For this screening we calculated the band gaps of 13 crystals that contain magnesium using PBE+D3(BJ) as implemented in ABINIT 10.8.3, and the results are collected in the table. The geometries used here come from an earlier relaxation with PBE. Unlike the other columns, the mean atomic mass is taken straight from the formula.

```
crystal             mean atomic mass (u)  band gap (eV)
MgSiO3 (C2/c)                      20.08            4.5
MgO (rock salt)                    20.15            4.5
Mg2SeS (P3m1)                      39.91            2.7
MgZn2S3 (P3m1)                     41.87            2.2
MgCdSn2O6 (R3)                     47.01            1.6
MgZnO2 (P4/mmm)                    30.42            1.5
MgZnO2 (P3m1)                      30.42            1.5
MgZn2Se3 (P3m1)                    65.33            1.4
MgZn2O3 (P3m1)                     33.84            1.3
MgZn2Te3 (P3m1)                    89.64            1.2
MgZn3O4 (Pm-3m)                    35.56            1.1
Mg2HgTe2Se (I-4m2)                 97.23            0.7
Ca2Mg4Bi3As (Cm)                   87.92            0.5
```

Moving down a group does not change the band gap in one direction here: MgZn2O3 1.3 eV, MgZn2S3 2.2 eV, MgZn2Se3 1.4 eV, MgZn2Te3 1.2 eV. On the whole, the mean atomic mass and the band gap run against each other: where the mean atomic mass is higher, the band gap tends to be smaller. Compare MgCdSn2O6 with MgZn2O3: the mean atomic mass is higher for MgCdSn2O6 (47.01 u against 33.84 u), while the band gap is larger (1.6 eV against 1.3 eV).

Whether all of these crystals can be made is not something calculations of this kind can answer. Some exist only on paper.